This table holds density and volume per atom of 15 crystals that contain lead. None of it is measured. I calculated everything with LDA in GPAW 26.7.0.

| crystal | structure | density (g/cm³) | volume per atom (Å³) |
|---|---|---|---|
| CsPbBr3 | I4/mcm | 5.2 | 36.99 |
| Mg2PbSbBr3 | P4/mmm | 5.2 | 28.07 |
| Na3Pb2 | C2/m | 5.6 | 28.47 |
| Ge7Pb | Pmm2 | 6.2 | 24.14 |
| PbSnS2 | R-3m | 6.8 | 23.88 |
| CdHg3Pb2Se3S3 | P31m | 7.0 | 28.86 |
| SnPbSeS | C2 | 7.1 | 25.44 |
| NaPb | P4/mmm | 7.3 | 26.02 |
| SnPbSe2 | Pmm2 | 7.6 | 26.56 |
| Ba2TiPbO6 | Fm-3m | 7.6 | 13.60 |
| GePb | zinc blende | 7.7 | 30.36 |
| PbTiO3 | Amm2 | 8.4 | 11.98 |
| TiNbPb2O6 | P4/mmm | 8.8 | 12.26 |
| HfTiPb2O6 | P4/mmm | 9.6 | 12.72 |
| HfSnPb2O6 | P4/mmm | 10.1 | 13.32 |

Averaged over the 5 crystals that contain oxygen, the density is 8.9 g/cm³. For the others it is 6.6 g/cm³. A larger volume per atom tends to go with a lower density, though not in every case. Compare GePb and Ge7Pb. The volume per atom of GePb is larger (30.36 Å³ against 24.14 Å³), but its density, 7.7 g/cm³, is higher than that of Ge7Pb, 6.2 g/cm³. For GePb the atoms average 139.91 u, for Ge7Pb only 89.45 u. This outweighs the larger volume per atom of GePb, so GePb ends up denser, as density is mean atomic mass over volume per atom. With LDA, calculated volumes usually fall slightly short of measured ones, which makes densities slightly too high.